A comparison of point defects in crystals that contain germanium by maximum shift of a host atom and outward shift of the neighbours

This table contains 9 point defects in crystals that contain germanium together with their maximum shift of a host atom and outward shift of the neighbours. None of the values were taken from elsewhere, since I calculated all of them with Tersoff in LAMMPS.

| crystal | crystal structure | defect | max. shift of a host atom (Å) | mean outward shift of neighbours (Å) |
|---|---|---|---|---|
| SiGe7 | Cm | Ge vacancy (site 6 of 7), cell of 31 atoms | 0.14 | 0.09 |
| SiGe2 | P3m1 | Si-on-Ge antisite (next to 3 Ge and 1 Si), +4.5% biaxial strain in the (0001) plane, cell of 24 atoms | 0.04 | −0.03 |
| SiGe | P-3m1 | Ge-on-Si antisite (next to 4 Si), −1.2% biaxial strain in the (0001) plane, cell of 32 atoms | 0.04 | 0.03 |
| Si3Ge | P3m1 | Si vacancy (next to 3 Ge and 1 Si), cell of 35 atoms | 0.24 | 0.14 |
| Si3Ge5 | P3m1 | Ge vacancy (site 2 of 5), cell of 31 atoms | 0.14 | 0.13 |
| Si5Ge | P3m1 | Ge vacancy (site 2 of 2), cell of 47 atoms | 0.17 | 0.13 |
| Si7Ge3 | R3m | Si-on-Ge antisite (next to 4 Ge), cell of 40 atoms | 0.03 | −0.03 |
| Si5Ge3 | Amm2 | Si vacancy (site 2 of 4), cell of 31 atoms | 0.21 | 0.15 |
| SiGe11 | Cm | Ge vacancy (site 2 of 11), cell of 23 atoms | 0.11 | 0.09 |

In general I found that a larger maximum shift of a host atom goes together with a larger outward shift of the neighbours, but not in every case. For the Si vacancy in Si3Ge and the Si vacancy in Si5Ge3, the relation is reversed. The maximum shift of a host atom of the Si vacancy in Si3Ge is larger (0.24 Å against 0.21 Å), but its outward shift of the neighbours is smaller (0.14 Å against 0.15 Å). Of all the crystals in the table, the Si vacancy in Si3Ge has the largest maximum shift of a host atom (0.24 Å) and the Si-on-Ge antisite in Si7Ge3 the smallest (0.03 Å).